Results for crystals of space group F-43m: mean nearest-neighbour distance and density

The table lists the mean nearest-neighbour distance and density of 8 crystals of space group F-43m, calculated with SevenNet-l3i5 in SevenNet 0.13.0.

<table>
<tr><th>crystal</th><th>mean nearest-neighbour distance (Å)</th><th>density (g/cm³)</th></tr>
<tr><td>BaLiPrTeO6</td><td>2.138</td><td>6.4</td></tr>
<tr><td>ZrZnNi4</td><td>2.525</td><td>8.3</td></tr>
<tr><td>NdTaZnPbO6</td><td>2.163</td><td>8.7</td></tr>
<tr><td>TaNbCr4</td><td>2.597</td><td>9.5</td></tr>
<tr><td>CoNi2Pd</td><td>2.505</td><td>9.7</td></tr>
<tr><td>ErNbMo4</td><td>2.815</td><td>9.8</td></tr>
<tr><td>ZrMnIrSi</td><td>2.666</td><td>10.4</td></tr>
<tr><td>ZrMnIrGe</td><td>2.693</td><td>11.4</td></tr>
</table>

Most crystals with a higher density also show a larger mean nearest-neighbour distance. One exception is NdTaZnPbO6 against ZrZnNi4: NdTaZnPbO6 has the higher density (8.7 g/cm³ against 8.3 g/cm³), yet its mean nearest-neighbour distance is smaller (2.163 Å against 2.525 Å). ErNbMo4 has the largest mean nearest-neighbour distance in the table, 2.815 Å, and BaLiPrTeO6 the smallest, 2.138 Å.